# Crystals that contain barium: mean nearest-neighbour distance, effective electron mass and band gap

For a first look at crystals that contain barium, the table shows the mean nearest-neighbour distance, effective electron mass and band gap of 6 of them, as calculated with PBE in VASP. The mean atomic mass is worked out from the formula, not from the calculations.

```
crystal     structure  mean nearest-neighbour distance (Å)  electron mass (mₑ)  mean atomic mass (u)  band gap (eV)
Ba2LiAgF6       Fm-3m                                2.197               0.519                    50           2.67
BaSnO3           Imma                                2.260               0.131                    61           0.44
BaHfAl2O6          R3                                2.003               0.428                    47           4.28
BaSn3Pb2O9     P4/mmm                                2.240               0.202                    70           0.79
Ba2CaTi3O9     P4/mmm                                2.139               0.595                    40           1.74
BaSrHfTiO6   P4_2/mmc                                2.183               0.675                    55           2.32
```

The mean nearest-neighbour distance and the band gap tend to move in opposite directions: where the mean nearest-neighbour distance is larger, the band gap is mostly smaller. Ba2LiAgF6 and Ba2CaTi3O9 go against this. With 2.197 Å, Ba2LiAgF6 has the larger mean nearest-neighbour distance (for Ba2CaTi3O9 it is 2.139 Å), but the band gap of Ba2LiAgF6, 2.67 eV, is larger than that of Ba2CaTi3O9, 1.74 eV. The largest band gap belongs to BaHfAl2O6 (4.28 eV), and the smallest to BaSnO3 (0.44 eV).